### The orbital moment of the most magnetic element, maximum atomic spin moment, bulk modulus and density of crystals that contain platinum

The calculations cover 6 crystals that contain platinum. They were run with LDA in the unnamed code. The table collects the resulting orbital moment of the most magnetic element, maximum atomic spin moment, bulk modulus and density. With LDA, calculated volumes usually fall a little short of measured ones. The densities are then a little too high.

```
crystal	orbital moment of the most magnetic element (μB)	max. spin moment of an atom (μB)	bulk modulus (GPa)	density (g/cm³)
CoNiPt4 (P4/mmm)	0.0437	1.9	279.18	18.7
CoNiPt4 (P4/nmm)	0.0394	1.9	277.56	18.7
Cr2Pd5Pt (I4/mmm)	0.0380	2.5	234.34	12.6
Mn4Co3Pt (P4/mmm)	0.0218	3.1	212.09	10.7
MnPtGe (P6_3/mmc)	0.0186	3.1	164.72	12.9
CoPt7 (Fm-3m)	0.0069	2.0	296.79	20.7
```

The bulk modulus is highest for CoPt7 (296.79 GPa). It is lowest for MnPtGe (164.72 GPa). The bulk modulus and the density tend to go together. A higher bulk modulus mostly comes with a higher density. Cr2Pd5Pt and MnPtGe do not fit the tendency. Cr2Pd5Pt has a higher bulk modulus (234.34 GPa, against 164.72 GPa for MnPtGe). Its density is lower all the same (12.6 g/cm³, against 12.9 g/cm³).